We list 11 films that contain fluorine in the table below. Each row shows the ionisation energy, electron affinity and maximum atomic spin moment of one crystal. These values were computed with PBEsol in Quantum ESPRESSO.

```
crystal            crystal structure    film  ionisation energy (eV)  electron affinity (eV)  max. spin moment of an atom (μB)
Li2MnO2F(010)                     Cc  13.1 Å                    4.03                   3.764                              2.99
AlFeF5(100)                     Immm   7.2 Å                    4.44                   4.394                              3.30
BaNiF4(010)                   Cmc2_1  21.6 Å                    5.58                   5.103                              1.64
MnZnCl2F2(100)                  Cmmm   6.8 Å                    6.27                   5.050                              3.85
MgFeF4(100)                     Cmmm   6.7 Å                    5.49                   5.318                              3.33
MgCoF4(010)                     Cmmm   6.6 Å                    5.34                   5.147                              2.49
NaCoF4(010)                     Cmmm   7.1 Å                    7.29                   7.026                              2.95
Ba2Mn2Se2OF2(100)             I4/mmm   4.2 Å                    4.11                   3.603                              3.90
K2MnF4(001)                   I4/mmm  19.7 Å                    2.04                   1.068                              4.11
FeF2(001)                     rutile   5.6 Å                    4.43                   4.345                              3.35
CoF2(100)                     rutile   9.2 Å                    5.67                   5.625                              2.53
```

Among these crystals, the maximum atomic spin moment is largest for K2MnF4(001) (4.11 μB). It is smallest for BaNiF4(010) (1.64 μB). Crystals with a larger maximum atomic spin moment mostly have a smaller electron affinity.

Compare MnZnCl2F2(100) with Li2MnO2F(010). The maximum atomic spin moment is larger for MnZnCl2F2(100) (3.85 μB against 2.99 μB). The electron affinity is larger for MnZnCl2F2(100) (5.050 eV against 3.764 eV). This runs against the tendency. Li2MnO2F(010) and NaCoF4(010) have nearly the same maximum atomic spin moment, 2.99 μB and 2.95 μB. Their electron affinity differs clearly, with 3.764 eV against 7.026 eV.